The table covers 9 crystals of four elements. Its columns give the mean nearest-neighbour distance, Young's modulus, bulk modulus and minimum optical phonon frequency, computed with PET-OMat-S in UPET.

| crystal | mean nearest-neighbour distance (Å) | Young's modulus (GPa) | bulk modulus (GPa) | min. optical phonon at Γ (cm⁻¹) |
|---|---|---|---|---|
| Ta3VWC5 (R3m) | 2.185 | 446 | 319 | 64.48 |
| Ti2MoCN2 (I4mm) | 2.095 | 368 | 274 | 123.98 |
| Zr2Hf2CN3 (R-3m) | 2.271 | 360 | 232 | 94.53 |
| NbVIr2O8 (Pmmm) | 1.996 | 226 | 227 | -48.78 |
| CaHfMn4Si4 (C2/m) | 2.451 | 177 | 134 | 93.28 |
| AlFeCoNi (P4mm) | 2.460 | 155 | 160 | 182.61 |
| TiCoNi2Si8 (Cmmm) | 2.367 | 128 | 132 | -127.09 |
| MnCuTeSe (R3m) | 2.668 | 66 | 65 | 57.94 |
| In2Cu2Te3S (C2) | 2.488 | 51 | 47 | 50.87 |

The largest mean nearest-neighbour distance belongs to MnCuTeSe, with 2.668 Å. The smallest mean nearest-neighbour distance belongs to NbVIr2O8, with 1.996 Å. On the whole, a crystal with a higher Young's modulus has a smaller mean nearest-neighbour distance. This is a tendency, not a law. Compare Ta3VWC5 and NbVIr2O8. Ta3VWC5 has the higher Young's modulus, 446 GPa against 226 GPa. But its mean nearest-neighbour distance, 2.185 Å, is larger than the 1.996 Å of NbVIr2O8.

In this table, a negative frequency stands for an imaginary one. An imaginary frequency means the structure is not stable in this form.